This section reports calculated band gap and electron affinity for 9 films with (100) faces. All values come from LDA calculations carried out in CP2K. The geometries used here are not relaxed with the same method as the properties. They come from an earlier relaxation with PBEsol.

| crystal | crystal structure | film | band gap (eV) | electron affinity (eV) |
|---|---|---|---|---|
| NaN3(100) | C2/m | 8.9 Å | 4.0 | 1.80 |
| ZrO2(100) | P4_2/nmc | 3.6 Å | 3.5 | 3.10 |
| SiGeN2O(100) | P2_1 | 4.8 Å | 2.7 | 4.54 |
| Zn5TeSeS3(100) | Imm2 | 3.9 Å | 1.8 | 3.38 |
| Zn3CdHgSe5(100) | Imm2 | 4.1 Å | 1.8 | 3.77 |
| SnO2(100) | rutile | 4.8 Å | 1.7 | 6.75 |
| Al2Ga2InP5(100) | I-4m2 | 7.8 Å | 1.0 | 4.44 |
| GaIn2As3(100) | I-4m2 | 8.4 Å | 0.8 | 4.15 |
| InCu3O2(100) | P2 | 4.5 Å | 0.2 | 5.09 |

In terms of band gap, NaN3(100) (4.0 eV) and InCu3O2(100) (0.2 eV) mark the two ends of the range. On balance, a larger electron affinity goes with a smaller band gap in this set. SiGeN2O(100) and GaIn2As3(100) illustrate an exception: the electron affinity of SiGeN2O(100) (4.54 eV) is larger than that of GaIn2As3(100) (4.15 eV), but the band gap of SiGeN2O(100) (2.7 eV) is larger than that of GaIn2As3(100) (0.8 eV). Splitting the table, the 3 entries that contain indium average 0.7 eV in band gap, compared with 2.6 eV for the others.